**Crystals of space group I-42m that contain selenium, lattice parameter c, minimum direct gap and mean nearest-neighbour distance from calculation**

For 9 crystals of space group I-42m that contain selenium, lattice parameter c, minimum direct gap and mean nearest-neighbour distance were computed at the PBE level using CP2K 2026.2 and are summarized in the table.

```
crystal      c (Å)  minimum direct gap (eV)  mean nearest-neighbour distance (Å)
ZrZnCu2Se4  11.395                     0.72                                2.479
HfZnCu2Se4  11.405                     0.91                                2.474
MgZn3Se4    11.640                     1.38                                2.507
Rb3SbSe4    13.163                     1.35                                2.885
Rb3VSe4     13.418                     1.31                                2.732
Zr2HfTiSe8  13.511                     0.24                                2.594
ZrHf2TiSe8  13.606                     0.34                                2.583
Rb3TaSe4    13.681                     2.31                                2.803
Rb3NbSe4    13.710                     1.99                                2.811
```

The data show a general trend of lattice parameter c rising with mean nearest-neighbour distance. Rb3SbSe4 deviates from this trend: its mean nearest-neighbour distance (2.885 Å) exceeds that of ZrHf2TiSe8 (2.583 Å), yet its lattice parameter c (13.163 Å) is smaller than that of ZrHf2TiSe8 (13.606 Å). Rb3NbSe4 has the largest lattice parameter c in the table (13.710 Å), and ZrZnCu2Se4 has the smallest lattice parameter c (11.395 Å).